Point defects in crystals that contain zirconium and their change in volume per atom and maximum gap near the Fermi level

I calculated the change in volume per atom and maximum gap near the Fermi level of 9 point defects in crystals that contain zirconium with r2SCAN, running VASP, and set out the values in the table below.

| crystal | crystal structure | defect | change in volume (%) | max. gap near the Fermi level (eV) |
|---|---|---|---|---|
| ZrO2 | P4_2/nmc | 12.5% P | 13.24 | 1.76 |
| ZrC | P6_3mc | Ga-doped, cell of 36 atoms | −1.14 | 0.93 |
| Zr3HfO8 | P-4m2 | 8.33% Y | 0.97 | 4.71 |
| MgZrTiO5 | Amm2 | 10% N | 1.50 | 1.18 |
| ZrHfO4 | Pc | 12.5% N | 1.74 | 2.48 |
| Zr3TiO8 | I-42m | Bi-doped, cell of 24 atoms | 2.94 | 2.34 |
| ZrHfTi2O8 | P2 | Nb-doped, cell of 24 atoms | 1.45 | 3.12 |
| Ba3Zr2O7 | I4/mmm | P-doped, cell of 24 atoms | 5.36 | 2.08 |
| Ba2ZrSnO6 | P4/mmm | 16.7% N | 1.91 | 2.57 |

Between maximum gap near the Fermi level and change in volume per atom the table shows no evident connection. No crystal in the table exceeds ZrO2 with 12.5% P in change in volume per atom (13.24 %), and none falls below Ga-doped ZrC (−1.14 %).